# Calculated mean nearest-neighbour distance and maximum zone-centre phonon frequency without LO shift for crystals of space group Amm2

All values in the table are calculated results: the mean nearest-neighbour distance and maximum zone-centre phonon frequency without LO shift of 10 crystals of space group Amm2, obtained with PBE in the unnamed plane-wave code. It is worth remembering that some of these crystals exist only on paper, and calculations of this kind do not show which ones can be made.

| crystal | mean nearest-neighbour distance (Å) | max. phonon at Γ, no LO shift (cm⁻¹) |
|---|---|---|
| In4SbAs2P | 2.66 | 275.14 |
| WMoSi3Ge | 2.62 | 401.81 |
| TaPb2BiO6 | 2.07 | 796.19 |
| CdCu3SeS3 | 2.33 | 291.03 |
| Ta6CN5 | 2.09 | 752.27 |
| Hf2SnPbO6 | 2.09 | 710.04 |
| SiPN3 | 1.67 | 1103.90 |
| Ga3InAs4 | 2.51 | 240.05 |
| TaNb2VO10 | 1.82 | 959.10 |
| VW2N3 | 2.14 | 600.55 |

Most of the time, the crystals whose maximum zone-centre phonon frequency without LO shift is higher are the ones whose mean nearest-neighbour distance is smaller. This does not hold for In4SbAs2P and Ga3InAs4, though: the maximum zone-centre phonon frequency without LO shift of In4SbAs2P is higher (275.14 cm⁻¹ compared with 240.05 cm⁻¹), yet its mean nearest-neighbour distance is larger than that of Ga3InAs4 (2.66 Å compared with 2.51 Å).